Listed below are 9 films with (11-20) faces with their mean nearest-neighbour distance and surface energy. All values were calculated with PET-MAD-S 1.6 in UPET 0.3.1.

| crystal | crystal structure | film | mean nearest-neighbour distance (Å) | surface energy (J/m²) |
|---|---|---|---|---|
| NbW2CN2(11-20) | P-6m2 | 8.7 Å | 2.117 | 3.1 |
| MgB2(11-20) | P6/mmm | 4.6 Å | 1.903 | 2.7 |
| B3SbAsP(11-20) | P3m1 | 5.1 Å | 1.991 | 1.4 |
| GeSn5C4(11-20) | R3m | 7.5 Å | 2.175 | 1.2 |
| InAuPdSn(11-20) | P3m1 | 4.2 Å | 2.688 | 0.8 |
| AlIn4P5(11-20) | R3m | 8.2 Å | 2.468 | 0.7 |
| MgZnSeS(11-20) | P3m1 | 12.1 Å | 2.379 | 0.4 |
| ZnTe(11-20) | wurtzite | 10.7 Å | 2.603 | 0.3 |
| KNaI2(11-20) | R-3m | 9.4 Å | 3.196 | 0.2 |

The mean nearest-neighbour distance is largest for KNaI2(11-20) (3.196 Å) and smallest for MgB2(11-20) (1.903 Å). A tendency can be seen for the surface energy to be lower where the mean nearest-neighbour distance is larger. Against this tendency, InAuPdSn(11-20) has a larger mean nearest-neighbour distance than MgZnSeS(11-20) (2.688 Å against 2.379 Å) and still a higher surface energy (0.8 J/m² against 0.4 J/m²).